Lattice parameter a and bulk modulus computed for a set of crystals of space group P4/m

The lattice parameter a and bulk modulus given here for 6 crystals of space group P4/m are results of PBE calculations run in the unnamed code. The mean atomic mass is given by the composition and needs no calculation.

| crystal | mean atomic mass (u) | a (Å) | bulk modulus (GPa) |
|---|---|---|---|
| La4InGe4Sn | 108 | 7.7403 | 59 |
| Na2TaNbO6 | 42 | 5.5418 | 135 |
| TaNbAg2O6 | 59 | 5.5887 | 166 |
| La4InSi4Sn | 90 | 7.5739 | 62 |
| Rb4BrClF2 | 62 | 7.9491 | 14 |
| Li2TaNbO6 | 38 | 5.4198 | 147 |

The values of lattice parameter a span from 7.9491 Å for Rb4BrClF2 down to 5.4198 Å for Li2TaNbO6. A higher bulk modulus mostly goes with a smaller lattice parameter a in this table.

An exception appears when TaNbAg2O6 is compared with Na2TaNbO6. With a bulk modulus of 166 GPa against 135 GPa, TaNbAg2O6 has the higher bulk modulus, while its lattice parameter a (5.5887 Å) is larger than that of Na2TaNbO6 (5.5418 Å). For the 3 crystals that contain niobium, the mean lattice parameter a is 5.5168 Å, against 7.7544 Å for the rest.